I've put the volume per atom, extinction coefficient at 193 nm and band gap of 10 crystals of four elements into the table below. The figures come from SCAN calculations run in VASP.

```
crystal     structure  volume per atom (Å³)  extinction coefficient at 193 nm  band gap (eV)
BaHfSb2O8       P-3m1                17.633                              0.33           3.02
BaHfAs2O8       P-3m1                16.092                              0.52           4.46
LaTaSn2O6       Fm-3m                15.782                              1.60           1.51
Zr2HfTiN2        Amm2                14.871                              1.93           0.00
BaHfP2O8        P-3m1                14.851                              0.48           5.11
Zr2TiTaN2        Amm2                14.373                              2.11           0.00
BaTa2Bi2O9     I4/mmm                13.618                              1.73           2.45
Ta2PbBi2O9     I4/mmm                13.412                              1.96           2.07
BaHfN2O8        P-3m1                13.238                              0.37           3.70
ScTaSn2O6       Fm-3m                13.236                              2.24           2.20
```

On the whole, crystals with a larger band gap have a lower extinction coefficient at 193 nm, though not without exceptions. ScTaSn2O6 has a larger band gap than Zr2HfTiN2 (2.20 eV against 0.00 eV), but its extinction coefficient at 193 nm, 2.24, is higher than that of Zr2HfTiN2, 1.93. The same happens with BaHfAs2O8 and BaHfSb2O8. BaHfAs2O8 has the larger band gap, at 4.46 eV compared with 3.02 eV, and yet its extinction coefficient at 193 nm is higher, at 0.52 compared with 0.33 for BaHfSb2O8. ScTaSn2O6 has the highest extinction coefficient at 193 nm in the table, at 2.24, and BaHfSb2O8 the lowest, at 0.33.